# Hydrogen vacancies and their maximum gap near the Fermi level and outward shift of the neighbours

The table below gives the maximum gap near the Fermi level and outward shift of the neighbours of 10 hydrogen vacancies. All values come from PBE calculations carried out in VASP 6.6.1.

| crystal | crystal structure | defect | max. gap near the Fermi level (eV) | mean outward shift of neighbours (Å) |
|---|---|---|---|---|
| LiHO | – | H vacancy, sheet, cell of 23 atoms | 2.9 | 0.158 |
| NiH2SO5 | C2/c | H vacancy, cell of 35 atoms | 0.6 | 0.143 |
| ZnH2O2 | – | H vacancy, sheet, cell of 34 atoms | 2.2 | 0.127 |
| K2HCl | R-3m | H vacancy, cell of 27 atoms | 2.4 | 0.108 |
| MgZnH4O4 | – | H vacancy (site 1 of 2), sheet, cell of 19 atoms | 2.4 | 0.073 |
| LiH2N | I-4 | H vacancy (site 1 of 2), cell of 31 atoms | 2.1 | 0.051 |
| Sr2FeH6 | Fm-3m | H vacancy, cell of 35 atoms | 0.7 | 0.035 |
| MgH2 | Pbcn | H vacancy, cell of 23 atoms | 1.9 | 0.013 |
| NaLiSiH6 | F-43m | H vacancy, cell of 35 atoms | 1.1 | −0.055 |
| LiHF2 | R-3m | H vacancy, −2% biaxial strain in the (0001) plane, cell of 31 atoms | 6.8 | −0.120 |

The maximum gap near the Fermi level spans a range from 0.6 eV for the H vacancy in NiH2SO5 to 6.8 eV for the H vacancy in LiHF2. Across the table, the maximum gap near the Fermi level and the outward shift of the neighbours vary without a recognizable pattern. The mean maximum gap near the Fermi level is 3.2 eV among the 4 crystals that contain lithium and 1.7 eV among the others.